# A table of formation energy and density for crystals that contain nickel

Using SIESTA with optB88-vdW, I calculated the formation energy and density of 8 crystals that contain nickel, and these are the values.

| crystal | structure | formation energy (eV/atom) | density (g/cm³) |
|---|---|---|---|
| Zn2Ni2SbAs | P4mm | -0.04 | 8.01 |
| Ni3Sn4 | C2/m | -0.12 | 8.29 |
| Ni3Pd3Sn2 | Pmm2 | -0.19 | 10.15 |
| NiPtGe | Pmn2_1 | -0.21 | 12.29 |
| AlNiRhIr | R3m | -0.25 | 11.56 |
| NiPtGe2 | Pmn2_1 | -0.27 | 10.56 |
| Ni2Pd4Ge3 | Amm2 | -0.37 | 9.65 |
| NiPdSi2 | Pmn2_1 | -0.38 | 6.55 |

I find no clear link between the density and the formation energy in this set.